### Results for defect formation energy and maximum gap near the Fermi level of point defects in crystals that contain silicon

The defect formation energy and maximum gap near the Fermi level of 7 point defects in crystals that contain silicon were calculated with PBE by means of GPAW. The values are reported in the table below.

| crystal | crystal structure | defect | defect formation energy (eV) | max. gap near the Fermi level (eV) |
|---|---|---|---|---|
| SiGe2 | Imm2 | Si-on-Ge antisite (next to 4 Ge), cell of 30 atoms | 0.0 | 0.52 |
| Si4SnC5 | I-4m2 | Sn vacancy, cell of 49 atoms | 3.4 | 0.66 |
| SiS2 | I-42d | Si interstitial, cell of 31 atoms | 3.1 | 1.38 |
| SiC | P6_3mc | Cu interstitial, cell of 49 atoms | 6.0 | 1.84 |
| SiGeO4 | P2/c | Ge vacancy, cell of 23 atoms | 10.0 | 2.65 |
| Si2GeN4 | P2_1/m | Ge vacancy, cell of 27 atoms | 8.8 | 2.66 |
| Si3Ge3N8 | Pm | Si-on-Ge antisite (site 2 of 3), cell of 28 atoms | -2.5 | 3.12 |

The values of the defect formation energy are scattered without apparent order when they are set against the maximum gap near the Fermi level. The highest defect formation energy in the table is found for the Ge vacancy in SiGeO4 (10.0 eV), and the lowest defect formation energy for the Si-on-Ge antisite in Si3Ge3N8 (-2.5 eV). Energies are given for neutral defects. The pure elements serve as the reservoirs with which atoms are exchanged.